# Table of mean nearest-neighbour distance and density of states near the Fermi level for films with (111) faces that contain gold

We calculated the mean nearest-neighbour distance and density of states near the Fermi level of 12 films with (111) faces that contain gold with PBEsol in VASP 6.6.1. The results are collected in the table below.

```
crystal,crystal structure,film,mean nearest-neighbour distance (Å),DOS within 0.2 eV of the Fermi level (states/eV per atom)
Au2Pd3(111),–,"11 Å, Au at the surface",2.74,1.23
Au3Pd2(111),–,"12 Å, Pd at the surface",2.79,0.57
Al2Au(111),antifluorite,6.9 Å,2.57,0.61
CuAu3(111),Cu3Au type,6.9 Å,2.75,0.43
Ag2Au(111),–,"7 Å, Ag at the surface",2.87,0.31
Zn2Ga4Au3(111),–,"10 Å, Zn at the surface",2.58,0.37
Fe2Au3(111),–,"12 Å, Fe at the surface",2.70,1.08
AuPt2(111),–,"14 Å, Au at the surface",2.77,1.23
AuBiSb(111),–,"8 Å, Sb at the surface",3.00,0.58
Au(111),fcc,18.8 Å,2.88,0.30
AuPd3(111),Cu3Au type,6.8 Å,2.76,1.62
Ga2Au(111),–,"10 Å, Ga at the surface",2.62,0.42
```

Of all crystals in the table, AuBiSb(111) has the largest mean nearest-neighbour distance and Al2Au(111) the smallest. There is no clear trend linking the density of states near the Fermi level to the mean nearest-neighbour distance in this set of crystals.